Band gaps in crystals that contain yttrium

Calculations with PBE0 in VASP give the band gaps shown here. The set holds 16 crystals that contain yttrium. The structures were relaxed beforehand with PBEsol, a different method. One column is different. The mean atomic mass comes from the formula, not from the calculations.

| crystal | structure | band gap (eV) | mean atomic mass (u) |
|---|---|---|---|
| Y3ScO6 | R3 | 6.9 | 40.8 |
| YScInN3 | P3m1 | 3.0 | 48.5 |
| YF3 | ReO3 type | 10.1 | 36.5 |
| YAlO3 | cubic perovskite | 5.2 | 32.8 |
| KYHf2O6 | P4/mmm | 5.4 | 58.1 |
| YGa3O6 | R3 | 5.4 | 39.4 |
| YScAl2N4 | P1 | 2.9 | 30.5 |
| YSc4InN6 | P4mm | 1.8 | 39.0 |
| YPtSb | half-Heusler | 1.6 | 135.2 |
| YScAlN3 | P3m1 | 2.0 | 33.8 |
| YScO3 | P6_3/mmc | 5.7 | 36.4 |
| Y2O3 | P-3m1 | 6.6 | 45.2 |
| YCuO2 | R-3m | 4.6 | 46.1 |
| YAl2InN4 | C2/m | 3.8 | 39.2 |
| YScAl4N6 | Cm | 4.6 | 27.2 |
| Y2AlInN4 | P3m1 | 2.8 | 47.0 |

Compare band gap with mean atomic mass. No clear pattern emerges in this table. At the top of the range is YF3, with the largest band gap: 10.1 eV. At the bottom is YPtSb, with 1.6 eV.